# Computed density and volume per atom across crystals that contain nitrogen

For 13 crystals that contain nitrogen, density and volume per atom were computed with the unnamed plane-wave code at the HSE06 level and are collected below. Mean atomic masses follow directly from the chemical formulae and were not computed.

\begin{tabular}{lrrr}
\hline
crystal & density (g/cm³) & mean atomic mass (u) & volume per atom (Å³) \\
\hline
Ag3TeC3S2N3 (Cm) & 3.20 & 49.45 & 25.7 \\
B4AsN3 (P-43m) & 4.36 & 20.02 & 7.6 \\
Ge2N2O (Cmc2\_1) & 4.52 & 37.85 & 13.9 \\
AlGa3P2N2 (I4/mmm) & 5.20 & 40.76 & 13.0 \\
Ga4SbAs4N (R3m) & 5.49 & 71.43 & 21.6 \\
Ga4CN2O (I-42m) & 5.91 & 41.86 & 11.8 \\
Cr2N (P-31m) & 7.08 & 39.33 & 9.2 \\
HfTi2AlN (Cmcm) & 7.15 & 63.04 & 14.6 \\
HfTi3N4 (I4/mmm) & 7.88 & 47.26 & 10.0 \\
Nb4CN2 (I-4m2) & 8.20 & 58.81 & 11.9 \\
NbN (rock salt) & 8.46 & 53.46 & 10.5 \\
Hf3VN4 (Pmmm) & 11.92 & 80.31 & 11.2 \\
Hf3NbN4 (Pmmm) & 12.54 & 85.55 & 11.3 \\
\hline
\end{tabular}

Crystals with a higher mean atomic mass tend to have a higher density as well. Compared with Cr2N, Ag3TeC3S2N3 has a higher mean atomic mass (49.45 u versus 39.33 u) and yet a lower density (3.20 g/cm³ versus 7.08 g/cm³). Although its atoms are heavier, Ag3TeC3S2N3 is the less dense of the two. The reason is its larger volume per atom, 25.7 Å³ against 9.2 Å³ for Cr2N, since density equals mean atomic mass over volume per atom.